## Calculated mean nearest-neighbour distance and minimum direct gap of crystals that contain barium

Here we look at 16 crystals that contain barium. Their mean nearest-neighbour distance and minimum direct gap were calculated in VASP with PBEsol, and the table below shows the results.

```
crystal        structure  mean nearest-neighbour distance (Å)  minimum direct gap (eV)
Ba2Al2HgO6          R-3m                               1.9471                     0.94
BaZnO2              R-3m                               1.9805                     3.13
BaWO4               Cmcm                               2.0133                     2.02
BaTiCO              P3m1                               2.0675                     1.27
BaHf2O5             C2/m                               2.0809                     3.79
Ba2ZrGeO6           Amm2                               2.0901                     2.46
BaY2HfO6             R32                               2.1106                     2.63
Ba2Sc4ZrHfO12         Pm                               2.1268                     3.59
Ba2ScNbO6           Pmm2                               2.1462                     1.20
BaSrHfTiO6         F-43m                               2.1538                     2.43
BaZr2PbO6           P4mm                               2.1897                     3.43
BaSrZr2O6          Fm-3m                               2.2540                     3.21
BaS2                Cmcm                               2.4723                     1.81
BaNa4S2I2         P4/mmm                               2.8721                     1.86
Ba2CdHgTe4        Pmn2_1                               2.9370                     0.89
BaSe           CsCl type                               3.3890                     1.26
```

The minimum direct gap is largest for BaHf2O5, at 3.79 eV, and smallest for Ba2CdHgTe4, at 0.89 eV. For this set of crystals, the mean nearest-neighbour distance neither rises nor falls in any recognisable way with the minimum direct gap. Averaged over the 4 crystals that contain zirconium, the minimum direct gap comes to 3.17 eV, compared with 1.94 eV for the rest of the table. BaTiCO and BaSe have nearly equal minimum direct gaps, 1.27 eV and 1.26 eV, yet quite different mean nearest-neighbour distances, 2.0675 Å and 3.3890 Å.